## The volume per atom, formation energy and density of crystals that contain tellurium

In the table that follows, 11 crystals that contain tellurium are listed together with their volume per atom, formation energy and density, as calculated with PBE+D3(BJ) in VASP.

| crystal | structure | volume per atom (Å³) | formation energy (eV/atom) | density (g/cm³) |
|---|---|---|---|---|
| Ta3Bi3Te4Se2 | P3m1 | 27.363 | -0.051 | 9.3 |
| ScSbTe2Se | R3m | 27.741 | -0.773 | 6.0 |
| GaIn3TeSe3 | Cm | 29.565 | -0.418 | 5.5 |
| InSb3Te4Se2 | Pm | 29.183 | -0.207 | 6.5 |
| Pt4Te3Se5 | P3m1 | 21.327 | -0.361 | 10.1 |
| Bi4Te3S3 | R3m | 29.194 | -0.361 | 7.5 |
| ZrW3Te4S4 | P3m1 | 21.243 | -0.590 | 8.3 |
| Re4Te3S5 | Pm | 19.812 | -0.234 | 9.0 |
| Bi2Sb2Te3S3 | C2/m | 28.903 | -0.257 | 6.6 |
| Bi3SbTe3Se2S | Cm | 30.075 | -0.259 | 7.3 |
| Pt4Sn4Te7SeS8 | P3m1 | 22.732 | -0.297 | 7.6 |

The volume per atom ranges from 19.812 Å³ for Re4Te3S5 to 30.075 Å³ for Bi3SbTe3Se2S. In general, a higher density is accompanied by a smaller volume per atom, although the relation is not strict. An exception is provided by Bi4Te3S3 and ScSbTe2Se. The density is higher for Bi4Te3S3, at 7.5 g/cm³ compared with 6.0 g/cm³, yet the volume per atom of Bi4Te3S3 is larger, at 29.194 Å³ compared with 27.741 Å³. The higher density of Bi4Te3S3, which has the larger volume per atom, is explained by the mean atomic mass alone. For Bi4Te3S3 it amounts to 131 u, whereas for ScSbTe2Se it is 100 u. Another deviation is observed for Ta3Bi3Te4Se2 and ZrW3Te4S4. Of the two, the higher density belongs to Ta3Bi3Te4Se2, at 9.3 g/cm³ against 8.3 g/cm³, whereas the volume per atom of Ta3Bi3Te4Se2 is larger, at 27.363 Å³ against 21.243 Å³. That Ta3Bi3Te4Se2 is denser than ZrW3Te4S4, although its atoms occupy more volume, is due to the greater mass of its atoms. On average they weigh 153 u, as against 107 u in ZrW3Te4S4. The comparison of Bi4Te3S3 with Pt4Sn4Te7SeS8 is instructive. With a density of 7.5 g/cm³ and 7.6 g/cm³, respectively, the two are almost alike in this respect, but their volumes per atom of 29.194 Å³ and 22.732 Å³ are clearly distinct.